**Calculated density, lattice parameter c and mean nearest-neighbour distance of crystals of the WC type**

Here we look at 14 crystals of the WC type. Their density, lattice parameter c and mean nearest-neighbour distance, as listed below, are results of calculations with MACE-MPA-0, performed in MACE 0.3.16. We should point out that the mean atomic mass is simply obtained from the formula and was not calculated.

```
crystal,density (g/cm³),c (Å),mean atomic mass (u),mean nearest-neighbour distance (Å)
RuW,15.623,4.4409,142.45,2.7487
CuPt,15.338,4.3463,129.31,2.6837
ErSc,6.400,5.3301,106.11,3.3285
HfS,10.188,3.4384,105.28,2.6072
LiPt,11.685,4.3579,101.01,2.6988
ZrS,5.778,3.4652,61.64,2.6339
MoB,7.832,2.9645,53.38,2.2662
AlCu,5.569,4.0582,45.26,2.5840
MgCo,4.801,4.2956,41.62,2.6819
TiS,4.435,3.2603,39.96,2.4880
VAl,4.426,4.4212,38.96,2.7262
VN,6.160,2.6417,32.47,2.0726
TiO,5.503,2.7241,31.93,2.1396
AlP,2.932,3.0801,28.98,2.5442
```

- Among these crystals, the mean nearest-neighbour distance is largest for ErSc and smallest for VN, with values of 3.3285 Å and 2.0726 Å respectively.
- In most cases, a crystal whose lattice parameter c is larger also has a mean nearest-neighbour distance that is larger.
- Not every crystal fits this picture. For AlCu the lattice parameter c is 4.0582 Å, which is larger than the 3.4384 Å of HfS, but for HfS the mean nearest-neighbour distance is 2.6072 Å, and that of AlCu, 2.5840 Å, is smaller.
- In the series TiS 2.4880 Å, ZrS 2.6339 Å, HfS 2.6072 Å, a single element is replaced by the next one down its group. The mean nearest-neighbour distance rises at some steps and falls at others.